The surface energy and mean nearest-neighbour distance below were calculated for 16 films with (11-20) faces that contain sulfur with SevenNet-0, using SevenNet.

<table>
<tr><th>crystal</th><th>crystal structure</th><th>film</th><th>surface energy (J/m²)</th><th>mean nearest-neighbour distance (Å)</th></tr>
<tr><td>Zn5Se2S3(11-20)</td><td>R3m</td><td>3.9 Å</td><td>0.278</td><td>2.30</td></tr>
<tr><td>ZnCoSO(11-20)</td><td>P3m1</td><td>5.2 Å</td><td>0.370</td><td>2.00</td></tr>
<tr><td>Zn2Cd2SeS3(11-20)</td><td>R3m</td><td>6.0 Å</td><td>0.363</td><td>2.40</td></tr>
<tr><td>BaPbS2(11-20)</td><td>R-3m</td><td>4.3 Å</td><td>0.283</td><td>2.75</td></tr>
<tr><td>Sc2SeSO(11-20)</td><td>P6_3mc</td><td>7.1 Å</td><td>0.499</td><td>2.27</td></tr>
<tr><td>Cd5Te4S(11-20)</td><td>R3m</td><td>6.8 Å</td><td>0.179</td><td>2.72</td></tr>
<tr><td>LiCuS(11-20)</td><td>P6_3/mmc</td><td>5.8 Å</td><td>0.430</td><td>2.28</td></tr>
<tr><td>ZnHgS2(11-20)</td><td>R3m</td><td>5.9 Å</td><td>0.252</td><td>2.36</td></tr>
<tr><td>Ni2SeS(11-20)</td><td>P-6m2</td><td>3.6 Å</td><td>0.004</td><td>2.23</td></tr>
<tr><td>Pb2SeS(11-20)</td><td>R-3m</td><td>8.6 Å</td><td>0.218</td><td>2.78</td></tr>
<tr><td>YTlS2(11-20)</td><td>R-3m</td><td>4.0 Å</td><td>0.434</td><td>2.72</td></tr>
<tr><td>MgCd2S3(11-20)</td><td>P3m1</td><td>4.1 Å</td><td>0.352</td><td>2.44</td></tr>
<tr><td>Zn2SeS(11-20)</td><td>R3m</td><td>5.8 Å</td><td>0.392</td><td>2.33</td></tr>
<tr><td>MgCdSeS(11-20)</td><td>P3m1</td><td>8.4 Å</td><td>0.354</td><td>2.49</td></tr>
<tr><td>In4CdSb4S(11-20)</td><td>R3m</td><td>9.1 Å</td><td>0.267</td><td>2.74</td></tr>
<tr><td>Zn2BeSe2S(11-20)</td><td>P3m1</td><td>5.7 Å</td><td>0.241</td><td>2.26</td></tr>
</table>

The surface energy does not follow the mean nearest-neighbour distance in any clear way. Mean nearest-neighbour distance barely separates Ni2SeS(11-20) from Zn2BeSe2S(11-20) (2.23 Å, 2.26 Å). Surface energy does: 0.004 J/m² against 0.241 J/m². The largest mean nearest-neighbour distance belongs to Pb2SeS(11-20) (2.78 Å), the smallest to ZnCoSO(11-20) (2.00 Å).